**Table of calculated band gap, transverse speed of sound and Young's modulus for crystals of space group P-4m2**

The table below lists the band gap, transverse speed of sound and Young's modulus of 9 crystals of space group P-4m2, calculated at the HSE06 level with VASP. Unlike the other columns, the mean atomic mass was obtained from the formula rather than from the calculations.

| crystal | band gap (eV) | transverse speed of sound (km/s) | mean atomic mass (u) | Young's modulus (GPa) |
|---|---|---|---|---|
| MgCdTe2 | 2.302 | 1.728 | 97.98 | 37.7 |
| MgCdSe2 | 2.453 | 1.956 | 73.66 | 45.7 |
| AlAgTe2 | 1.447 | 1.825 | 97.51 | 46.6 |
| Mg2SeS | 3.837 | 2.662 | 39.91 | 51.5 |
| MgCdS2 | 3.162 | 2.393 | 50.21 | 53.6 |
| Li2Mg2BiAs | 1.104 | 2.693 | 57.73 | 74.7 |
| B2SbAs | 1.157 | 4.393 | 54.58 | 258.4 |
| Nb2Co2SiGe | 1.671 | 3.962 | 67.40 | 303.3 |
| B2PN | 1.310 | 8.478 | 16.65 | 526.4 |

The transverse speed of sound and the Young's modulus tend to increase together, so that crystals whose transverse speed of sound is higher mostly show a higher Young's modulus. This trend does not hold for every pair, however. Of MgCdSe2 and AlAgTe2, MgCdSe2 has the higher transverse speed of sound (1.956 km/s against 1.825 km/s), yet its Young's modulus (45.7 GPa) is lower than that of AlAgTe2 (46.6 GPa). In the series MgCdS2 2.393 km/s, MgCdSe2 1.956 km/s, MgCdTe2 1.728 km/s, in which a single element is replaced by the next one down its group, the transverse speed of sound decreases at each step. Among the crystals in the table, B2PN has the highest transverse speed of sound (8.478 km/s), whereas MgCdTe2 has the lowest (1.728 km/s).